### Calculated minimum direct gaps: crystals of space group P-3m1

Here 14 crystals of space group P-3m1 are listed with minimum direct gaps. These values were calculated in VASP with HSE06. Before these calculations, all structures were relaxed with PBE. No calculation enters the mean atomic mass. It is fixed by the composition.

| crystal | minimum direct gap (eV) | mean atomic mass (u) |
|---|---|---|
| Ce2ZrO6 | 3.3 | 51.94 |
| CaNb2Pb3O9 | 4.0 | 66.10 |
| Ba3CaNb2O9 | 4.3 | 52.12 |
| Mg2ZnN2 | 1.7 | 28.40 |
| Sc2GaN3 | 3.2 | 33.61 |
| ZrSiO4 | 5.3 | 30.55 |
| AlGa2N3 | 3.8 | 34.74 |
| YScAl2O6 | 5.8 | 28.38 |
| Mg2CdSe3 | 2.4 | 66.32 |
| Ca2PbCl6 | 5.3 | 55.56 |
| Ag2PtF6 | 4.1 | 58.31 |
| ScAlInN3 | 2.6 | 38.13 |
| Ca2PbF6 | 6.4 | 44.59 |
| Rb2PtF6 | 4.8 | 53.33 |

At 6.4 eV, Ca2PbF6 has the largest minimum direct gap in the table. At the other end stands Mg2ZnN2, with 1.7 eV. Across this table, knowing the mean atomic mass of a crystal says little about its minimum direct gap. The 4 crystals that contain nitrogen have a mean minimum direct gap of 2.8 eV. For the others the mean is 4.6 eV.